Computed density, volume per atom and band gap: crystals that contain tellurium

For 8 crystals that contain tellurium, the density, volume per atom and band gap were calculated with PBEsol. The calculations were run in VASP, and the results are collected in the table.

| crystal | density (g/cm³) | volume per atom (Å³) | band gap (eV) |
|---|---|---|---|
| Nb5TeSeS2 (Cm) | 7.55 | 17.98 | 0.000 |
| Zn4Cd6TeSe3S6 (P1) | 5.13 | 24.16 | 0.911 |
| Sn2TeS (R-3m) | 6.08 | 27.13 | 0.000 |
| Cd4TeSe2S (Cm) | 5.54 | 28.75 | 0.271 |
| Mg3ZnCd2Te6 (P31m) | 4.78 | 32.69 | 1.296 |
| ZnCd2Hg3Te6 (P3m1) | 6.88 | 33.36 | 0.000 |
| MgHgTe2 (R3m) | 5.86 | 33.98 | 0.244 |
| PbTe (zinc blende) | 5.95 | 46.74 | 0.442 |

Averaged over the 3 crystals that contain zinc, the band gap is 0.736 eV. For the remaining crystals, the average is 0.191 eV. A tendency can be seen for the band gap to be smaller in crystals whose density is higher. PbTe and Cd4TeSe2S go against this. Although the density of PbTe (5.95 g/cm³) is higher than that of Cd4TeSe2S (5.54 g/cm³), a larger band gap is obtained for PbTe: 0.442 eV against 0.271 eV.